**Calculated mean nearest-neighbour distance and elastic constant C44 for crystals that contain lithium**

This table covers 7 crystals that contain lithium. The columns give mean nearest-neighbour distance and elastic constant C44, calculated with optB88-vdW using SIESTA. The mean atomic mass column is derived from the formula alone.

| crystal | mean atomic mass (u) | mean nearest-neighbour distance (Å) | C44 (GPa) |
|---|---|---|---|
| LiMg (CsCl type) | 16 | 2.971 | 35.8 |
| LiMgBi (P4/nmm) | 80 | 2.931 | 25.1 |
| LiMgAgSn (F-43m) | 64 | 2.926 | 39.9 |
| BaLiAs (P-6m2) | 73 | 2.908 | 17.6 |
| LiMgSb (P4/nmm) | 51 | 2.849 | 31.7 |
| Li2PbAsN (P4/mmm) | 62 | 2.338 | 13.8 |
| Li5AgSO2 (P4/mmm) | 23 | 2.049 | 9.0 |

For the elastic constant C44, Li5AgSO2 marks the low end of the table and LiMgAgSn the high end. Sorting by the elastic constant C44 roughly sorts the crystals by the mean nearest-neighbour distance as well, in the same direction. One exception involves LiMgAgSn and LiMg. Of the two, LiMgAgSn has the higher elastic constant C44, 39.9 GPa to 35.8 GPa. Its mean nearest-neighbour distance, at 2.926 Å, is smaller than the 2.971 Å of LiMg. For the 4 crystals that contain magnesium, the mean elastic constant C44 is 33.1 GPa. For the rest it is 13.5 GPa.